Using MACE 0.3.16 with MACE-MPA-0+D3(BJ), elastic constant C33 and shear modulus were calculated for 11 crystals of three elements. The table gives the results.

\begin{tabular}{lrrr}
\hline
crystal & structure & C33 (GPa) & shear modulus (GPa) \\
\hline
AlBN2 & P3m1 & 616 & 133 \\
Al3GaO6 & R-3 & 288 & 110 \\
LiTaO3 & R3c & 252 & 90 \\
Yb2SO & P4/mmm & 231 & 47 \\
NbAlC2 & P6\_3mc & 192 & 43 \\
ScInO3 & P3m1 & 46 & 31 \\
Zr2Hf3Se10 & P-3m1 & 39 & 25 \\
In2AsP & R3m & 112 & 24 \\
Zn4TeSe3 & R3m & 108 & 23 \\
GaInTe2 & R3m & 38 & 16 \\
GeBiTe3 & P-31m & 44 & 15 \\
\hline
\end{tabular}

Between GeBiTe3 (15 GPa) and AlBN2 (133 GPa) lies the whole spread of shear modulus in this table. Sorting by elastic constant C33 puts the crystals roughly, but not strictly, in order of rising shear modulus.

Not every pair fits. In2AsP has 112 GPa for the elastic constant C33 and ScInO3 has 46 GPa, but the shear modulus of In2AsP (24 GPa) is lower than that of ScInO3 (31 GPa). Zn4TeSe3 is a further exception: its elastic constant C33 of 108 GPa is higher than the 39 GPa of Zr2Hf3Se10, yet its shear modulus, 23 GPa, is lower than that of Zr2Hf3Se10 (25 GPa). Averaged over the 3 crystals that contain aluminium, the shear modulus is 95 GPa, against 34 GPa for the rest.